Table of Young's modulus and Poisson's ratio for elemental crystals

The table lists Young's modulus and Poisson's ratio for 6 elemental crystals, all calculated at the rev-vdW-DF2 level with Quantum ESPRESSO.

```
crystal	Young's modulus (GPa)	Poisson's ratio
C (diamond)	1110	0.074
Se (R-3)	28	0.198
C (R-3m)	283	0.207
Se (P3_221)	39	0.232
Se (P3_121)	39	0.232
Au (fcc)	59	0.437
```

Between Se (R-3) (28 GPa) and C (diamond) (1110 GPa) lies the whole spread of Young's modulus in this table. No clear relation between Young's modulus and Poisson's ratio shows up in this table. The 3 crystals that contain selenium have a mean Young's modulus of 35 GPa. The others average 484 GPa.